### Calculated density and lattice parameter a of crystals of space group Pa-3 that contain tellurium

For this exercise I calculated the density and lattice parameter a of 8 crystals of space group Pa-3 that contain tellurium with MACE-MPA-0, running MACE 0.3.16, and collected the results in the table below. I did not calculate the mean atomic mass. It comes directly from the chemical formula.

| crystal | density (g/cm³) | mean atomic mass (u) | a (Å) |
|---|---|---|---|
| FeTe2 | 8.47 | 104 | 6.2473 |
| RhTe2 | 8.58 | 119 | 6.5195 |
| ReTe2 | 10.52 | 147 | 6.5328 |
| MnTe2 | 6.86 | 103 | 6.6953 |
| TiTe2 | 6.20 | 101 | 6.8718 |
| HfTe2 | 8.02 | 145 | 7.1076 |
| ZrTe2 | 6.26 | 115 | 7.1629 |
| SnTe2 | 5.61 | 125 | 7.6231 |

The largest lattice parameter a in the table belongs to SnTe2 (7.6231 Å), the smallest to FeTe2 (6.2473 Å). In most cases, the crystals whose density is higher are those whose lattice parameter a is smaller. Among the exceptions I count ReTe2 and FeTe2. Here the crystal with the higher density, ReTe2 (10.52 g/cm³ against 8.47 g/cm³), has the larger lattice parameter a (6.5328 Å against 6.2473 Å). The series TiTe2 6.8718 Å, ZrTe2 7.1629 Å, HfTe2 7.1076 Å replaces one element by the next ones down its group. The lattice parameter a does not rise or fall consistently along it.